Listed below are the volume per atom and density of 11 crystals of two elements, as calculated with MS2 in GPAW 26.7.0. The column with the mean atomic mass needs no calculation, since the formula alone determines it.

```
crystal  structure  volume per atom (Å³)  mean atomic mass (u)  density (g/cm³)
MoTe2     P6_3/mmc                 25.44                   117              7.6
TiSe2    CdI2 type                 22.51                    69              5.1
TaSe2    CdI2 type                 22.41                   113              8.4
SnO2        rutile                 12.08                    50              6.9
GaN       wurtzite                 11.82                    42              5.9
AlN       wurtzite                 10.45                    20              3.3
GaP       wurtzite                 20.71                    50              4.0
SnSe2    CdI2 type                 28.03                    92              5.5
ZnS       wurtzite                 19.65                    49              4.1
SiC       wurtzite                 10.39                    20              3.2
MoSe2     P6_3/mmc                 21.54                    85              6.5
```

The volume per atom is largest for SnSe2 (28.03 Å³) and smallest for SiC (10.39 Å³). In most cases, the crystal with the larger volume per atom also has the higher mean atomic mass. This does not hold for TiSe2 and TaSe2. The volume per atom of TiSe2 is larger (22.51 Å³ against 22.41 Å³), but its mean atomic mass of 69 u is lower than the 113 u of TaSe2. The volume per atom is almost equal for TiSe2 (22.51 Å³) and TaSe2 (22.41 Å³). Their mean atomic mass differs clearly, with 69 u against 113 u. The 4 crystals that contain selenium have a mean volume per atom of 23.62 Å³, while the others average 15.79 Å³.